For 10 films with (11-20) faces, electron affinity, ionisation energy and band gap were calculated with r2SCAN, using GPAW. The crystal structures were relaxed beforehand with PBEsol.

```
crystal          crystal structure             film  electron affinity (eV)  ionisation energy (eV)  band gap (eV)
Na3YCl6(11-20)                 R-3            3.5 Å                     1.7                   7.031            5.4
Si5Sn(11-20)                  P3m1  4.0 Å, H-capped                     2.9                   5.217            2.3
AlGaPN(11-20)                 P3m1            6.9 Å                     3.5                   5.476            2.0
CdHgTeSe(11-20)                R3m            4.5 Å                     3.7                   5.536            1.8
Al2GaP3(11-20)                P3m1            7.7 Å                     4.3                   5.925            1.6
SiGe2Sn(11-20)                 R3m  6.2 Å, H-capped                     3.2                   4.840            1.6
CdPbTe2(11-20)                R-3m            4.4 Å                     3.8                   5.064            1.3
Al2CO(11-20)                   R3m            9.7 Å                     4.5                   5.007            0.5
SiGe2C(11-20)                 P3m1            7.1 Å                     4.3                   4.586            0.3
Si2GeC(11-20)                 P3m1            6.8 Å                     4.4                   4.619            0.2
```

Crystals with a larger electron affinity mostly have a smaller band gap. CdHgTeSe(11-20) does not fit this trend. Its electron affinity is larger than that of SiGe2Sn(11-20) (3.7 eV against 3.2 eV), yet its band gap is larger (1.8 eV against 1.6 eV).

Band gap ranges from 0.2 eV for Si2GeC(11-20) to 5.4 eV for Na3YCl6(11-20). Averaged over the 3 crystals that contain carbon, the band gap is 0.3 eV. The remaining crystals average 2.3 eV.